We compute the maximum atomic spin moment and gap between filled and empty levels of 11 point defects in crystals that contain indium with PBE, using SIESTA, and collect the results in the table. We take the crystal structures as relaxed with PBEsol and do not relax them again.

| crystal | crystal structure | defect | max. spin moment of an atom (μB) | gap between filled and empty levels (eV) |
|---|---|---|---|---|
| ScAl2InO6 | R3 | F interstitial, cell of 41 atoms | 0.18 | 0.000 |
| AlGa2InO6 | R3 | Pb-doped, cell of 40 atoms | 0.23 | 0.000 |
| YInN2 | R-3m | Y vacancy, cell of 27 atoms | 0.29 | 0.000 |
| AlGaIn2O6 | R3 | Al vacancy, cell of 39 atoms | 0.35 | 0.000 |
| GaInO3 | R32 | Ga vacancy, cell of 39 atoms | 0.35 | 0.000 |
| ScInSi2O7 | C2 | Ga-doped, cell of 33 atoms | 0.36 | 0.293 |
| ScZnInO4 | R3m | Au-doped, cell of 28 atoms | 0.40 | 0.135 |
| YAl2InN4 | P-42m | 25% C | 0.55 | 0.408 |
| GaIn3N4 | P3m1 | In vacancy (site 1 of 6), cell of 47 atoms | 0.71 | 0.042 |
| Ga3InO6 | Cm | 16.7% N | 0.82 | 0.911 |
| Al2GaInSe6 | P1 | 16.7% Ti | 0.82 | 0.183 |

Crystals with a larger maximum atomic spin moment mostly have a larger gap between filled and empty levels as well. An exception is the In vacancy in GaIn3N4, whose maximum atomic spin moment of 0.71 μB is larger than that of Ga-doped ScInSi2O7 (0.36 μB), while its gap between filled and empty levels, 0.042 eV, is smaller than that of Ga-doped ScInSi2O7, 0.293 eV.